We ran PBE calculations in Quantum ESPRESSO on 17 films that contain lithium, and what you see in the table are the resulting ionisation energy, surface energy and band gap.

| crystal | crystal structure | film | ionisation energy (eV) | surface energy (J/m²) | band gap (eV) |
|---|---|---|---|---|---|
| NaLiCl2O8(010) | Amm2 | 3.4 Å | 7.40 | 0.1 | 5.305 |
| Li4IN(11-20) | R-3m | 3.9 Å | 3.51 | 0.1 | 1.369 |
| LiI(110) | rock salt | 17.0 Å | 5.91 | 0.2 | 3.782 |
| LiNbS3(11-20) | R3c | 9.5 Å | 6.38 | 0.2 | 1.198 |
| Li4BrCl3(11-20) | R-3m | 7.4 Å | 6.58 | 0.2 | 4.748 |
| LiInTe2(110) | I-42d | 11.5 Å | 5.61 | 0.3 | 1.645 |
| Li3Bi(0001) | P6_3/mmc | 17.0 Å | 3.03 | 0.3 | 0.659 |
| Li3Sb(0001) | P6_3/mmc | 16.7 Å | 3.11 | 0.4 | 0.753 |
| LiCdAs(110) | half-Heusler | 6.7 Å | 4.30 | 0.5 | 0.526 |
| Li2Te(311) | antifluorite | 11.8 Å | 4.61 | 0.5 | 2.236 |
| Li2O(111) | antifluorite | 5.3 Å | 3.93 | 0.5 | 2.852 |
| LiP5(100) | Pna2_1 | 5.2 Å | 4.57 | 0.6 | 0.667 |
| LiNbO3(10-11) | R-3 | 17.3 Å | 7.40 | 0.6 | 3.720 |
| LiBO2(110) | I-42d | 7.4 Å | 6.49 | 0.7 | 5.440 |
| Li3Al2GaO6(10-10) | P31m | 13.9 Å | 5.85 | 1.0 | 1.829 |
| LiLa2RuO6(010) | P2_1/c | 8.7 Å | 4.91 | 1.0 | 0.487 |
| LiSiNO(100) | Pca2_1 | 5.2 Å | 5.84 | 1.3 | 3.460 |

If you sort by band gap, you'll see that the ionisation energy mostly goes up along with it, so a larger band gap tends to come with a higher ionisation energy. Against the trend, Li4IN(11-20) has a larger band gap than LiLa2RuO6(010), 1.369 eV against 0.487 eV, and an ionisation energy that is lower, 3.51 eV against 4.91 eV.